Crystals that contain gold and their minimum direct gaps

Calculations with WC, run in FLEUR MaX-R8.1, provide the minimum direct gaps of the 8 crystals that contain gold listed below. All calculations start from geometries that had been relaxed with PBE. The mean atomic mass is obtained from the formula, not from the computational results.

| crystal | structure | mean atomic mass (u) | minimum direct gap (eV) |
|---|---|---|---|
| AuBr | I4_1/amd | 138.44 | 1.94 |
| AlAuS2 | P6_3/mmc | 72.02 | 1.74 |
| AlAuO2 | P6_3/mmc | 63.99 | 1.80 |
| AlAuSe2 | P6_3/mmc | 95.47 | 1.04 |
| CsAu | CsCl type | 164.94 | 1.77 |
| KLiAu2S2 | Amm2 | 84.02 | 2.04 |
| RbAu | CsCl type | 141.22 | 1.83 |
| Na2AuBr2Cl | P3m1 | 73.03 | 1.12 |

Of all the entries, KLiAu2S2 shows the largest minimum direct gap (2.04 eV) and AlAuSe2 the smallest (1.04 eV). The mean atomic mass and the minimum direct gap show no evident connection across these crystals. With mean atomic masses of 72.02 u and 73.03 u, AlAuS2 and Na2AuBr2Cl are almost alike in this respect, whereas their minimum direct gaps, 1.74 eV and 1.12 eV, are clearly apart.